The table below gives the density of states near the Fermi level and substitution energy of 16 point defects in crystals that contain antimony. All values come from r2SCAN calculations carried out in VASP.

\begin{tabular}{lrrrr}
\hline
crystal & crystal structure & defect & DOS within 0.4 eV of the Fermi level (states/eV per atom) & substitution energy (eV) \\
\hline
La5Sb3 & P6\_3/mcm & As-doped, cell of 32 atoms & 0.924 & -0.16 \\
Ni9Sn2Sb & P4/mmm & Au-doped, cell of 48 atoms & 0.594 & 0.87 \\
Al2GaInSb4 & P222 & Ti-doped, cell of 32 atoms & 0.405 & -0.19 \\
AuSb2 & Pa-3 & Ag-doped, cell of 24 atoms & 0.398 & 0.59 \\
AuSnSb & P2\_13 & Ge-doped, cell of 24 atoms & 0.382 & 0.49 \\
Cu3SbSe4 & I-42m & Si-doped, cell of 32 atoms & 0.346 & -1.01 \\
Sr2Ti2Sb2OF2 & I4/mmm & S-doped, cell of 36 atoms & 0.323 & -1.51 \\
LiMgSb & half-Heusler & Si-doped, cell of 24 atoms & 0.245 & 2.01 \\
Sb & R-3m & Te-doped, cell of 32 atoms & 0.223 & 0.38 \\
SrHfSb2 & R-3m & Ge-doped, cell of 28 atoms & 0.202 & 0.88 \\
InBSb2 & P-4m2 & Sn-doped, cell of 32 atoms & 0.164 & 0.84 \\
In2SbP & R3m & Se-doped, cell of 28 atoms & 0.143 & -0.54 \\
AlIn2Sb2As & P3m1 & Zn-doped, cell of 24 atoms & 0.138 & 0.38 \\
GaIn2Sb3 & P3m1 & Sn-doped, cell of 24 atoms & 0.124 & 0.76 \\
Ga2SbAs & R3m & Si-doped, cell of 28 atoms & 0.124 & 1.17 \\
Ga2InSb2As & P3m1 & Te-doped, cell of 24 atoms & 0.114 & -0.13 \\
\hline
\end{tabular}

- For the density of states near the Fermi level, As-doped La5Sb3 marks the upper end of the table at 0.924 states/eV per atom, and Te-doped Ga2InSb2As marks the lower end at 0.114 states/eV per atom.
- Knowing the density of states near the Fermi level of a crystal in this table tells little about its substitution energy.
- The mean density of states near the Fermi level is 0.125 states/eV per atom among the 3 crystals that contain arsenic and 0.344 states/eV per atom among the others.

The defect energies refer to neutral defects, with atoms exchanged against the pure elements.